## Table of point defects in crystals that contain silicon with change in volume per atom and distance to the site's neighbours

Each row of the table is one of 9 point defects in crystals that contain silicon. The columns give the change in volume per atom and distance to the site's neighbours. These are results of PBEsol calculations in VASP 6.6.1.

```
crystal  crystal structure                      defect  change in volume (%)  mean distance to neighbours (Å)
Si2GeC              Pmn2_1                      25% In                 10.55                           2.2380
NiSi                 P2_13                    12.5% Al                  6.01                           2.6055
HfPdSi                Pnma  Sn-doped, cell of 24 atoms                  2.59                           2.7568
SiC              rock salt   B-doped, cell of 54 atoms                  0.86                           2.0459
TiTaSi4               F222                    16.7% Sc                  0.82                           2.6969
SiSn                  P3m1                    6.25% Al                  0.68                           2.5533
SiGeO4             P-42_1m                     3.12% N                  0.41                           1.8636
Mn2SiS4               Pnma  Sb-doped, cell of 28 atoms                  0.34                           2.5432
SiGe                    Cm                      20% As                 -0.17                           2.4286
```

No crystal in the table has a distance to the site's neighbours above that of Sn-doped HfPdSi, which is 2.7568 Å. No crystal has one below that of SiGeO4 with 3.12% N, which is 1.8636 Å. For these crystals, knowing the distance to the site's neighbours does not help to guess the change in volume per atom. Group the crystals by whether they contain germanium. There are 3 that do, with a mean distance to the site's neighbours of 2.1767 Å. The others have a mean distance to the site's neighbours of 2.5336 Å.